This table holds calculated formation energy, volume per atom and density for 11 crystals of three elements. The method was LAK, and the program was VASP.

```
crystal   structure  formation energy (eV/atom)  volume per atom (Å³)  density (g/cm³)
YAlO3          R-3c                     -3.6415                 10.28              5.3
NbGaO4        I-4m2                     -2.5177                 12.66              5.0
NaSbO3          R-3                     -1.9339                 12.90              5.0
Al2CdSe4        I-4                     -0.9576                 27.06              4.2
In2AsP           Cm                     -0.4498                 28.32              4.9
TaAlB4         Pmmm                     -0.2938                  8.86              7.8
AlCu2Pt        R-3m                     -0.1869                 13.97             10.4
Al3WN2         Imm2                     -0.1824                 11.44              7.1
TaAlFe2     Heusler                     -0.0994                 13.07             10.2
Fe2IrSn       F-43m                     -0.0249                 15.20             11.5
RuMoN2     P6_3/mmc                     -0.0088                 10.31              9.1
```

Of all entries, RuMoN2 shows the highest formation energy, -0.0088 eV/atom. At the other end is YAlO3, with -3.6415 eV/atom. A higher formation energy usually goes with a higher density in this table.

The trend fails for Al2CdSe4 against YAlO3. Formation energy: -0.9576 eV/atom and -3.6415 eV/atom. Density: 4.2 g/cm³ and 5.3 g/cm³. The density of Al2CdSe4 is lower despite the higher formation energy. Split the table by whether the crystals contain oxygen. The 3 that do have a mean formation energy of -2.6977 eV/atom. The others have -0.2755 eV/atom.